Calculated band gap, formation energy and mean nearest-neighbour distance across crystals of space group P23

Here are 7 crystals of space group P23 with their band gap, formation energy and mean nearest-neighbour distance. None of these numbers were measured. They come from r2SCAN calculations run in VASP 6.6.1.

```
crystal	band gap (eV)	formation energy (eV/atom)	mean nearest-neighbour distance (Å)
Cu6AsPO8	0.00	-0.98	1.8163
Ag6AsPO8	0.26	-1.01	1.8995
Ag6SbAsO8	0.00	-0.72	2.0089
Au6AsPO8	0.00	-0.49	1.9049
Au6SbAsO8	0.00	-0.24	2.0390
Li6AsPO8	5.39	-2.27	1.7723
Na6SbAsO8	3.30	-1.79	1.9905
```

The mean nearest-neighbour distance ranges from 1.7723 Å for Li6AsPO8 up to 2.0390 Å for Au6SbAsO8. There is a clear trend. A larger mean nearest-neighbour distance tends to come with a higher formation energy. A few crystals may break it.

The tendency does not hold for Na6SbAsO8 and Cu6AsPO8. With 1.9905 Å against 1.8163 Å, Na6SbAsO8 has the larger mean nearest-neighbour distance, but with -1.79 eV/atom against -0.98 eV/atom, its formation energy is lower. The series Cu6AsPO8 1.8163 Å, Ag6AsPO8 1.8995 Å, Au6AsPO8 1.9049 Å swaps one element for the next one down its group. The mean nearest-neighbour distance increases at each step.

These are calculated results. They do not show whether all of the crystals can be made, and some of them exist only on paper.